### Calculated bulk modulus and Young's modulus of crystals of space group I4/m

The table below gives the bulk modulus and Young's modulus of 7 crystals of space group I4/m. All values were calculated with PET-MAD-S 1.6 in UPET 0.3.1.

<table>
<tr><th>crystal</th><th>bulk modulus (GPa)</th><th>Young's modulus (GPa)</th></tr>
<tr><td>YSc4N5</td><td>178.9</td><td>354.29</td></tr>
<tr><td>TaNb4N5</td><td>266.1</td><td>288.67</td></tr>
<tr><td>Cs4Sn3PbI12</td><td>15.7</td><td>19.26</td></tr>
<tr><td>Sc5PN4</td><td>159.1</td><td>309.40</td></tr>
<tr><td>Sc4GaN5</td><td>198.0</td><td>345.41</td></tr>
<tr><td>V4N5</td><td>270.2</td><td>402.79</td></tr>
<tr><td>Cs4SnPb3I12</td><td>15.9</td><td>17.81</td></tr>
</table>

No crystal in the table exceeds the Young's modulus of V4N5, which is 402.79 GPa, and none falls below that of Cs4SnPb3I12, which is 17.81 GPa. Crystals with a higher bulk modulus mostly have a higher Young's modulus as well. The tendency does not hold for TaNb4N5 and YSc4N5. With 266.1 GPa against 178.9 GPa, TaNb4N5 has the higher bulk modulus, but with 288.67 GPa against 354.29 GPa, its Young's modulus is lower. If we separate the 3 crystals that contain scandium from the rest, their mean Young's modulus is 336.37 GPa, against 182.13 GPa for the rest.